The gap between filled and empty levels and maximum atomic spin moment of 16 point defects in crystals that contain silicon were calculated with VASP at the rSCAN level and are collected in the table. Before the calculations, the structures were relaxed using r2SCAN.

```
crystal       crystal structure                                      defect  gap between filled and empty levels (eV)  max. spin moment of an atom (μB)
SrSiO3                     C2/c                  Sb-doped, cell of 30 atoms                                      1.22                             0.268
ZrHfSi2O8                 P-4m2                                     12.5% N                                      1.03                             0.582
Cs2SiF6                   Fm-3m           Cu interstitial, cell of 37 atoms                                      1.02                             0.336
SiO2                     P6_322                  Sb-doped, cell of 36 atoms                                      0.99                             0.254
MgSiN2                    I-42d                Si vacancy, cell of 31 atoms                                      0.83                             0.579
HfSi2Ge2SnN8                 P1  Ge vacancy (site 1 of 2), cell of 27 atoms                                      0.54                             0.513
Y2Si2O7                    C2/m                  Hf-doped, cell of 33 atoms                                      0.35                             0.553
Ni2SiO4                  spinel                                     12.5% C                                      0.29                             1.666
Al2SiO5                     P-1                  Ga-doped, cell of 32 atoms                                      0.14                             0.411
Mg2SiO4                   P-3m1                  Ga-doped, cell of 42 atoms                                      0.06                             0.188
Si7Sn                     P-43m                Sn vacancy, cell of 31 atoms                                      0.00                             0.143
CaLi2SiO4                 I-42m                Ca vacancy, cell of 31 atoms                                      0.00                             0.276
SiGe2SnO8                  Cmmm                Ge vacancy, cell of 23 atoms                                      0.00                             0.529
Mg2SiGeN4                    Pc                                     12.5% S                                      0.00                             0.131
SiGeO4                   P2_1/c                Ge vacancy, cell of 35 atoms                                      0.00                             0.598
Si3SnO8                    Cmmm  Si vacancy (site 1 of 2), cell of 23 atoms                                      0.00                             0.543
```

The gap between filled and empty levels and the maximum atomic spin moment do not appear to be related here in any clear way.